I ran MACE-MPA-0 calculations in MACE on 12 crystals of space group P3m1, and the table below collects their elastic constant C13 and elastic constant C12.

\begin{tabular}{lrr}
\hline
crystal & C13 (GPa) & C12 (GPa) \\
\hline
AlGa2In3Sb6 & 25.0 & 29.78 \\
AlIn5As2P4 & 35.4 & 53.53 \\
Zn3SnO4 & 49.9 & 74.84 \\
TaCo2Cu & 68.9 & 160.16 \\
Mg3Zn3Cd2O8 & 76.2 & 81.24 \\
YGaN2 & 78.0 & 70.26 \\
CoNiCu & 90.8 & 122.85 \\
CuRu & 123.4 & 170.19 \\
Zr2NbAl3N6 & 141.0 & 172.93 \\
NiIr2Mo2Si4 & 142.0 & 133.69 \\
Ta4NbVC2N4 & 182.8 & 241.93 \\
HfTa2NbN4 & 196.8 & 244.74 \\
\hline
\end{tabular}

The elastic constant C12 and the elastic constant C13 tend to rise together in this table. I note an exception in TaCo2Cu and YGaN2. The elastic constant C12 is 160.16 GPa for TaCo2Cu and 70.26 GPa for YGaN2, and the elastic constant C13 is 68.9 GPa and 78.0 GPa, so the elastic constant C13 of TaCo2Cu is lower.

The 3 crystals that contain niobium have a mean elastic constant C13 of 173.5 GPa. The others average 76.6 GPa. The elastic constant C13 is highest for HfTa2NbN4 and lowest for AlGa2In3Sb6, at 196.8 GPa and 25.0 GPa respectively.

These calculations do not show whether every one of these crystals can be made, and some exist only on paper.